The table below lists the minimum direct gap and volume per atom of 7 crystals that contain lithium, all calculated with PBEsol+U in SIESTA 5.4.2.

```
crystal,structure,minimum direct gap (eV),volume per atom (Å³)
Li6ZnO4,P4_2/nmc,3.6,9.1
Li6CdO4,P4_2/nmc,2.7,10.0
Li2TiMoO6,R-3,2.0,10.1
Li6HgO4,P4_2/nmc,1.9,10.2
Li2MoSnO6,R-3,2.5,10.7
Li2HfMoO6,R-3,2.3,10.7
LiLaV2O7,I-4m2,1.0,11.7
```

The volume per atom and the minimum direct gap mostly move in opposite directions here, with a few crystals out of step. Take Li2MoSnO6 (volume per atom 10.7 Å³, minimum direct gap 2.5 eV) and Li2TiMoO6 (volume per atom 10.1 Å³, minimum direct gap 2.0 eV). The first has the larger volume per atom, but its minimum direct gap is larger, which goes against the trend.

Of all the entries, Li6ZnO4 has the largest minimum direct gap, at 3.6 eV, and LiLaV2O7 has the smallest, at 1.0 eV. Look at Li6ZnO4 3.6 eV, Li6CdO4 2.7 eV, Li6HgO4 1.9 eV. One element is swapped for the next one down its group each time, and the minimum direct gap decreases at every step. Keep in mind that these calculations say nothing about whether every one of these crystals can actually be made. Some exist only on paper.